Calculated band gap and density of crystals that contain sodium

For 10 crystals that contain sodium, we calculated the band gap and density with PBEsol, using VASP 6.6.1, and the results are collected in the table below.

```
crystal	structure	band gap (eV)	density (g/cm³)
NaSc2CuTe4	P4/mmm	0.000	5.776
Na3Ga2In3N6	P-6	0.000	5.229
KNaSb2O6	R3	2.714	4.581
NaCr2O4	I4_1/amd	0.000	4.222
NaGaO2	Pna2_1	2.899	3.916
NaBrO3	R3m	3.296	3.223
NaInS2	Pna2_1	2.080	3.141
Na5LiSb2	P4/mmm	0.574	3.031
Na4MgAg	I422	0.000	2.147
CsNa3	P4/mmm	0.000	1.672
```

The highest density in the table belongs to NaSc2CuTe4 (5.776 g/cm³), and the lowest belongs to CsNa3 (1.672 g/cm³). Within this table, the band gap and the density show no clear relation to each other.